## Results for crystals that contain molybdenum: Young's modulus and transverse speed of sound

The following table gives the Young's modulus and transverse speed of sound of 14 crystals that contain molybdenum. Every value in it was calculated with MACE-MPA-0 in MACE.

```
crystal      structure  Young's modulus (GPa)  transverse speed of sound (km/s)
MoB4              Immm                  503.3                             6.281
TaMo2Si5Ge          Cm                  369.4                             4.441
CoMoB            P-62m                  355.3                             3.863
TaW5Mo2             Pm                  355.3                             2.845
PdRh7Mo           Imm2                  324.0                             3.275
Ti4CrMoN6         C2/m                  302.3                             4.318
AlWMoC            P3m1                  250.6                             3.088
CoCuMo6           Pm-3                  244.3                             3.059
ReWMo2As4P4         P1                  216.9                             3.132
NiMo            P4/mmm                  213.6                             2.851
Hf2VMoO8          Cmm2                  210.1                             3.325
Mo6SiAs           Pm-3                  202.9                             2.812
TiCo2Mo           Cmmm                  167.9                             2.728
AgMo            P2_1/m                  128.6                             2.185
```

I find the highest transverse speed of sound for MoB4, at 6.281 km/s, and the lowest for AgMo, at 2.185 km/s. On the whole, crystals with a higher transverse speed of sound also have a higher Young's modulus, though the rule is not strict. I would point to Hf2VMoO8 and TaW5Mo2 as a case that goes against this. Although Hf2VMoO8 has the higher transverse speed of sound (3.325 km/s, compared with 2.845 km/s), its Young's modulus (210.1 GPa) is lower than that of TaW5Mo2 (355.3 GPa). TaW5Mo2 and Mo6SiAs have nearly the same transverse speed of sound (2.845 km/s and 2.812 km/s), but their Young's modulus differs clearly: 355.3 GPa against 202.9 GPa.